The table lists band gap on the k-point mesh, volume per atom and maximum atomic spin moment for 7 crystals of space group R-3m, calculated with PBE+U in VASP. Zero stands for any gap under 0.1 eV.

| crystal | gap on the k-point mesh (eV) | volume per atom (Å³) | max. spin moment of an atom (μB) |
|---|---|---|---|
| Eu5Ni2B6 | 0.0 | 17.3 | 6.9 |
| EuMn6Fe6B6 | 0.0 | 10.8 | 6.7 |
| Cr2In2O7 | 0.0 | 11.3 | 2.9 |
| CaCr3NiO8 | 0.7 | 13.0 | 2.2 |
| Ca5HfMn4O15 | 1.1 | 11.4 | 2.9 |
| Rb2NaV3F12 | 2.1 | 16.9 | 1.9 |
| SrCa2V2O8 | 3.5 | 13.7 | 0.0 |

For the 3 crystals that contain calcium, mean band gap on the k-point mesh is 1.8 eV. For all others it is 0.5 eV. Crystals with a larger maximum atomic spin moment mostly have a smaller band gap on the k-point mesh, with some exceptions. Ca5HfMn4O15 and CaCr3NiO8 go against this: Ca5HfMn4O15 has the larger maximum atomic spin moment (2.9 μB against 2.2 μB) but the larger band gap on the k-point mesh (1.1 eV against 0.7 eV).